Distance to the site's neighbours, substitution energy and change in volume per atom across a set of zirconium-doped crystals

The table lists distance to the site's neighbours, substitution energy and change in volume per atom for 13 zirconium-doped crystals. All values were calculated with MACE-MPA-0 in MACE.

| crystal | crystal structure | defect | mean distance to neighbours (Å) | substitution energy (eV) | change in volume (%) |
|---|---|---|---|---|---|
| LaAgPb5 | P4/mmm | Zr-doped, cell of 28 atoms | 3.44 | 2.193 | -1.5 |
| Hf2Si3C5 | P3m1 | Zr-doped, cell of 40 atoms | 2.15 | 0.375 | 0.1 |
| TaNbC2 | R-3m | Zr-doped, cell of 28 atoms | 2.30 | -1.021 | 0.9 |
| TaNbP2 | C2 | Zr-doped, cell of 36 atoms | 2.57 | -0.595 | 1.0 |
| Nb3Ge | Pm-3n | Zr-doped, cell of 32 atoms | 3.03 | 0.021 | 0.9 |
| HfTaC2 | R-3m | Zr-doped, cell of 28 atoms | 2.32 | 0.306 | 0.3 |
| AlGaO3 | R32 | Zr-doped, cell of 40 atoms | 2.11 | 0.049 | 3.3 |
| HfTiN2 | P4/mmm | Zr-doped, cell of 32 atoms | 2.25 | 0.369 | 0.4 |
| HfTi3Si3Ge | Pm | Zr-doped, cell of 32 atoms | 2.75 | -0.384 | 1.1 |
| YScCo4B4 | P4/mmm | Zr-doped, cell of 40 atoms | 2.81 | 0.042 | -2.0 |
| Sc2GaN3 | I4/mmm | Zr-doped, cell of 30 atoms | 2.23 | -4.307 | 1.3 |
| InSb | zinc blende | Zr-doped, cell of 32 atoms | 2.82 | 0.543 | 0.4 |
| YC2 | I4/mmm | Zr-doped, cell of 24 atoms | 2.55 | 0.538 | -2.7 |

In this table, a higher substitution energy tends to go with a smaller change in volume per atom. The tendency has exceptions. The tendency does not hold for every pair. For Zr-doped AlGaO3, the substitution energy is higher than for Zr-doped TaNbC2 (0.049 eV and -1.021 eV), but the change in volume per atom is larger (3.3 % and 0.9 %). The highest substitution energy in the table is that of Zr-doped LaAgPb5, 2.193 eV. The lowest is that of Zr-doped Sc2GaN3, -4.307 eV. The substitution energy is almost equal for Zr-doped InSb (0.543 eV) and Zr-doped YC2 (0.538 eV). The change in volume per atom, however, is 0.4 % for the first and -2.7 % for the second. Defect energies are given for atoms exchanged with the pure elements. The defects carry no charge.